## A comparison of maximum atomic spin moment, maximum shift of a host atom and outward shift of the neighbours across point defects in crystals that contain arsenic

Here we consider 9 point defects in crystals that contain arsenic and report their maximum atomic spin moment, maximum shift of a host atom and outward shift of the neighbours, which were calculated at the r2SCAN level with VASP.

```
crystal   crystal structure                                                defect  max. spin moment of an atom (μB)  max. shift of a host atom (Å)  mean outward shift of neighbours (Å)
CaCo2As2             I4/mmm                          Co vacancy, cell of 24 atoms                              0.86                          0.085                                -0.081
BAs                       –                    B vacancy, sheet, cell of 31 atoms                              0.29                          0.096                                -0.096
Sc2AsPO8              I-4m2            Sc vacancy (site 1 of 2), cell of 35 atoms                              0.42                          0.125                                 0.108
Al4As3P               P-43m                           P vacancy, cell of 31 atoms                              0.05                          0.140                                -0.140
Ga3AsP2                  Cm            Ga vacancy (site 4 of 6), cell of 35 atoms                              0.18                          0.238                                -0.143
MgSiAs2               I-42d                          As vacancy, cell of 31 atoms                              0.12                          0.291                                -0.191
Al2AsP                P-4m2                          As vacancy, cell of 31 atoms                              0.04                          0.340                                -0.243
Al4BAs5                 R3m            As vacancy (site 2 of 5), cell of 29 atoms                              0.27                          0.637                                 0.406
AlInAs2                 R3m  As vacancy (next to 3 Al and 1 In), cell of 27 atoms                              0.06                          0.977                                -0.133
```

Crystals with a larger outward shift of the neighbours tend to have a larger maximum atomic spin moment as well. Among the departures from this tendency is the P vacancy in Al4As3P. Its outward shift of the neighbours of -0.140 Å exceeds the -0.191 Å of the As vacancy in MgSiAs2, whereas its maximum atomic spin moment (0.05 μB) is smaller than the 0.12 μB found for the As vacancy in MgSiAs2. Another exception is found in the As vacancy in Al4BAs5 and the Co vacancy in CaCo2As2. Here the As vacancy in Al4BAs5 has the larger outward shift of the neighbours, 0.406 Å against -0.081 Å for the Co vacancy in CaCo2As2, while its maximum atomic spin moment of 0.27 μB is smaller than that of the Co vacancy in CaCo2As2, which is 0.86 μB.